Crystals of space group Ima2: maximum atomic spin moments

The maximum atomic spin moments given here for 12 crystals of space group Ima2 are computed values. They come from r2SCAN calculations carried out with VASP. The crystal structures were relaxed beforehand with PBE+U. The column for mean atomic mass needs no calculation. The formula of each crystal determines it.

```
crystal    mean atomic mass (u)  max. spin moment of an atom (μB)
Li2GaNiF7                    25                              1.76
Na2CaNiF7                    25                              0.92
Ti2V2O7                      28                              1.87
Mg2GaFeO5                    28                              4.01
Li2CdFeF7                    29                              4.29
Ca2CrInO5                    36                              2.80
NbMn2SbO7                    40                              4.53
Sr2ScCoO5                    40                              2.86
Sr2MnCrO5                    40                              3.94
Sr2CrInO5                    47                              2.80
Ta2Ni2O7                     54                              1.67
Ba2CrInO5                    58                              2.66
```

Within this set, the maximum atomic spin moment does not follow the mean atomic mass in any evident way. Of all crystals listed, NbMn2SbO7 has the largest maximum atomic spin moment (4.53 μB). Na2CaNiF7 has the smallest maximum atomic spin moment (0.92 μB). Some of these crystals exist only on paper. Calculations of this kind do not show whether all of them can be made.